# Distance to the site's neighbours and gap between filled and empty levels: calculated values for point defects in crystals that contain oxygen

Below are the distance to the site's neighbours and gap between filled and empty levels of 8 point defects in crystals that contain oxygen. Each value was computed with PBEsol in SIESTA.

| crystal | crystal structure | defect | mean distance to neighbours (Å) | gap between filled and empty levels (eV) |
|---|---|---|---|---|
| BaWO4 | I4_1/a | Ca-doped, cell of 24 atoms | 2.572 | 4.3 |
| Si3Bi2O9 | P6_3/m | Se-doped, cell of 28 atoms | 2.261 | 2.4 |
| Ta2O5 | Pmmn | 6.25% Sb | 2.008 | 2.0 |
| AlGaAg2O4 | P-3m1 | Sc-doped, cell of 32 atoms | 2.073 | 1.0 |
| WMoO6 | P4mm | 8.33% N | 1.822 | 0.0 |
| ZrSnO4 | Cmmm | Al-doped, cell of 24 atoms | 1.971 | 0.0 |
| Ag2O | P4_2/nnm | 12.5% N, −0.8% biaxial strain in the (001) plane | 1.996 | 0.0 |
| TiSiO4 | Cmmm | 12.5% Al | 1.909 | 0.0 |

With distances to the site's neighbours of 2.008 Å and 1.996 Å, Ta2O5 with 6.25% Sb and Ag2O with 12.5% N are almost equal in distance to the site's neighbours. Their gaps between filled and empty levels, 2.0 eV and 0.0 eV, are not. In most of the table, where the distance to the site's neighbours is larger, the gap between filled and empty levels is larger as well. Sc-doped AlGaAg2O4 and Ta2O5 with 6.25% Sb run against this tendency. Although the distance to the site's neighbours of Sc-doped AlGaAg2O4 is larger, 2.073 Å as against 2.008 Å, its gap between filled and empty levels (1.0 eV) is smaller than that of Ta2O5 with 6.25% Sb (2.0 eV).